This table gives calculated density and mean nearest-neighbour distance for 6 crystals that contain germanium. The method is PBE, and the calculations were done in CP2K. No calculation lies behind the mean atomic mass. It follows directly from the formula.

| crystal | density (g/cm³) | mean atomic mass (u) | mean nearest-neighbour distance (Å) |
|---|---|---|---|
| Ge3Sn2Se5 (C2/m) | 5.683 | 85.02 | 2.8344 |
| Ge3C (P2_1/m) | 5.219 | 57.48 | 2.1521 |
| SiGe5N8 (Pm) | 4.790 | 35.95 | 1.8253 |
| Ti3GeO8 (Cmmm) | 4.524 | 28.69 | 1.9446 |
| Si2GeC3 (Imm2) | 4.027 | 27.47 | 1.8366 |
| Si3Ge (P-3m1) | 3.073 | 39.22 | 2.3839 |

There is a broad trend in the table. A higher mean atomic mass tends to go with a larger mean nearest-neighbour distance, though not in every case. Not every crystal fits. Ge3C has the higher mean atomic mass (57.48 u, against 39.22 u for Si3Ge) but the smaller mean nearest-neighbour distance (2.1521 Å, against 2.3839 Å). At one end of the mean nearest-neighbour distance column stands Ge3Sn2Se5 with 2.8344 Å. At the other end stands SiGe5N8 with 1.8253 Å.